## Point defects in crystals that contain oxygen and their calculated gap between filled and empty levels and maximum atomic spin moment

Listed below are the gap between filled and empty levels and maximum atomic spin moment of 18 point defects in crystals that contain oxygen, as calculated using TPSS and the VASP code. Prior to these calculations, the geometries were relaxed with PBEsol.

```
crystal    crystal structure                                      defect  gap between filled and empty levels (eV)  max. spin moment of an atom (μB)
TiMnO3                   R3c                  Ag-doped, cell of 40 atoms                                      0.00                             4.206
Sr2MnO4               I4/mmm            O interstitial, cell of 29 atoms                                      0.63                             2.519
Sc2AlInO6                 R3                  Ti-doped, cell of 40 atoms                                      0.14                             0.830
SiO2                    P2_1  Si vacancy (site 1 of 2), cell of 35 atoms                                      1.19                             0.770
YScTa2O8                  P2                   W-doped, cell of 24 atoms                                      0.24                             0.744
SrTiO3      cubic perovskite                                       25% V                                      0.00                             0.697
MgTiB2O6                 R-3                                      25% Cu                                      0.00                             0.672
MgZn2O3                 P3m1                  Cu-doped, cell of 36 atoms                                      0.00                             0.595
Hf3TiO8                I-42m            H interstitial, cell of 25 atoms                                      0.07                             0.592
ZrHf3O8                 P2/m  Hf vacancy (site 2 of 2), cell of 23 atoms                                      0.00                             0.587
SiGeSn2O8               Cmm2  Sn vacancy (site 1 of 2), cell of 23 atoms                                      0.00                             0.478
MgTiO3                  C2/m                   P-doped, cell of 30 atoms                                      0.13                             0.379
KBe2BO3F2                R32                  As-doped, cell of 36 atoms                                      1.13                             0.379
Si3GeO8                  P-4                   B-doped, cell of 24 atoms                                      0.49                             0.379
YAlGaInO6                 R3                  Sn-doped, cell of 40 atoms                                      0.00                             0.328
Al3InO6                   R3                  Pb-doped, cell of 40 atoms                                      0.03                             0.243
HfO2                  P2_1/c                                     12.5% F                                      0.18                             0.212
GeC3O8                    C2                  Ga-doped, cell of 24 atoms                                      0.00                             0.157
```

Those 3 crystals that contain silicon show a mean gap between filled and empty levels of 0.56 eV, whereas the others show 0.17 eV. We find no systematic dependence of the maximum atomic spin moment on the gap between filled and empty levels among these crystals.